Below are lattice parameter a and Young's modulus for 11 crystals with the spinel structure that contain oxygen. These are calculated values, obtained with PET-OMat-S in UPET 0.3.1.

```
crystal  a (Å)  Young's modulus (GPa)
MgAl2O4  8.172                  257.7
HfFe2O4  8.864                   98.0
AlCd2O4  8.965                   87.3
Al2NiO4  8.169                  200.0
ZnAl2O4  8.178                  266.0
Al2PdO4  8.436                  138.0
CdAl2O4  8.477                  191.4
SiSn2O4  9.277                   69.6
Mg2TiO4  8.469                  185.3
MnGa2O4  8.590                  130.8
LiCo2O4  8.038                  146.6
```

ZnAl2O4 and SiSn2O4 mark the two ends of the Young's modulus range. The value is 266.0 GPa for ZnAl2O4 and 69.6 GPa for SiSn2O4. Where the lattice parameter a is larger, the Young's modulus is mostly lower. The tendency does not hold for ZnAl2O4 and LiCo2O4. Here ZnAl2O4 has the larger lattice parameter a, 8.178 Å against 8.038 Å, but a higher Young's modulus, 266.0 GPa against 146.6 GPa. Mean Young's modulus: 190.1 GPa for the 6 crystals that contain aluminium, 126.1 GPa for the rest.